## Calculated effective electron mass and effective hole mass of crystals that contain aluminium

We calculate the effective electron mass and effective hole mass of 12 crystals that contain aluminium with LDA in ABINIT 10.8.3, and the table below gives the results. The formula alone gives the mean atomic mass, so this column is not a calculated result.

```
crystal            electron mass (mₑ)  hole mass (mₑ)  mean atomic mass (u)
AlPO4 (C222_1)                  0.551            2.32                    20
AlIn3O6 (R3)                    0.227            2.22                    47
YAlGa2N4 (Pm)                   0.233            2.08                    39
ScAlN2 (P-4m2)                  0.600            1.77                    25
Sc2AlGaO6 (P-6m2)               0.584            1.12                    28
YAlGa2P4 (Pm)                   0.401            0.81                    47
ScAlIn2N4 (R-3m)                0.498            0.58                    45
ZnAl2Se4 (I-4)                  0.191            0.38                    62
Al2BAsP2 (I-4m2)                0.307            0.29                    34
ZnAlInSe4 (I-4)                 0.130            0.28                    75
Al4SbAs3 (I-42m)                0.197            0.21                    57
Al2InP2N (I-4m2)                0.088            0.20                    41
```

Al2InP2N gives the smallest effective electron mass we find in this table, 0.088 mₑ, while ScAlN2 gives the largest effective electron mass, 0.600 mₑ. Sorting the rows by effective electron mass shows that the mean atomic mass mostly drops along the way, so a larger effective electron mass tends to mean a lower mean atomic mass. The tendency does not hold for Al4SbAs3 and Al2InP2N. Although Al4SbAs3 has the larger effective electron mass of the two, 0.197 mₑ against 0.088 mₑ, its mean atomic mass of 57 u is higher than the 41 u of Al2InP2N. A second exception involves YAlGa2P4 and YAlGa2N4: YAlGa2P4 has the larger effective electron mass (0.401 mₑ against 0.233 mₑ), yet its mean atomic mass is higher than that of YAlGa2N4 (47 u against 39 u). For the remaining crystals the mean effective electron mass is 0.258 mₑ, while for the 3 that contain scandium it is 0.561 mₑ.